Density, formation energy and volume per atom in a set of crystals of space group P2_1/m

The following table holds calculated values. It gives the density, formation energy and volume per atom for 11 crystals of space group P2_1/m. The calculations used PBEsol in VASP. The column for mean atomic mass needs no calculation. It is taken from the chemical formula.

```
crystal,density (g/cm³),formation energy (eV/atom),volume per atom (Å³),mean atomic mass (u)
CsRb,1.879,-0.007,96.480,109
SbSI,4.828,-0.425,32.182,94
In6Te7,6.702,-0.244,30.154,122
PdSnTe2,7.381,-0.242,27.015,120
ZrNb,7.800,0.069,19.600,92
Ti2CoPtSi2,8.280,-0.984,13.568,68
CuAg2Sn,9.847,-0.003,16.778,99
CuAg5Sn2,9.980,-0.021,17.477,105
CuAg,10.116,0.082,14.069,86
Co2NiIr,13.365,0.039,11.455,92
LiPdPt3,16.235,-0.279,14.291,140
```

CsRb has the largest volume per atom in the table, at 96.480 Å³. Co2NiIr has the smallest, at 11.455 Å³. In most cases, the crystal with the larger volume per atom has the lower density. Compare CuAg5Sn2 with Ti2CoPtSi2. The volume per atom is larger for CuAg5Sn2 (17.477 Å³ against 13.568 Å³). The density is higher for CuAg5Sn2 (9.980 g/cm³ against 8.280 g/cm³). This runs against the tendency. CuAg5Sn2 is denser than Ti2CoPtSi2, although its volume per atom is larger. The reason is the atomic mass. The mean atomic mass of CuAg5Sn2 is 105 u, against 68 u for Ti2CoPtSi2. Since density is mean atomic mass over volume per atom, this explains the difference.